Fermi velocity and density of states near the Fermi level of crystals that contain cobalt

This screening covered 10 crystals that contain cobalt. Their Fermi velocity and density of states near the Fermi level were computed with WC in FLEUR MaX-R8.1 and are collected in the table. The structures were not relaxed with the method used for these calculations. They come from an earlier relaxation with PBEsol. The mean atomic mass column needs no calculation, since it is fixed by the formula of each crystal.

```
crystal,mean Fermi velocity (×10⁵ m/s),DOS within 0.2 eV of the Fermi level (states/eV per atom),mean atomic mass (u)
CoNiPtW (Pmmm),2.2,1.3,124.1
ZnCo (WC type),2.6,1.1,62.2
Co2Pd (Immm),2.9,1.1,74.8
CoNi3 (R-3m),3.0,1.2,58.8
FeCoPt (I4mm),3.0,1.1,103.3
CoSe (NiAs type),3.2,0.9,69.0
CoPd (WC type),3.4,1.0,82.7
FeCo2Pd (P4/mmm),3.5,0.9,70.0
CoSi2 (P6/mmm),3.6,1.0,38.4
MnCdCoSi (P4mm),4.2,0.4,63.6
```

MnCdCoSi and CoNiPtW mark the lower and upper limits of the density of states near the Fermi level, with 0.4 states/eV per atom and 1.3 states/eV per atom respectively. Sorting the table by density of states near the Fermi level shows the Fermi velocity mostly decreasing as the density of states near the Fermi level increases. CoNi3 goes against the trend when set beside ZnCo. Its density of states near the Fermi level is higher, 1.2 states/eV per atom against 1.1 states/eV per atom, while its Fermi velocity is higher, 3.0 ×10⁵ m/s against 2.6 ×10⁵ m/s.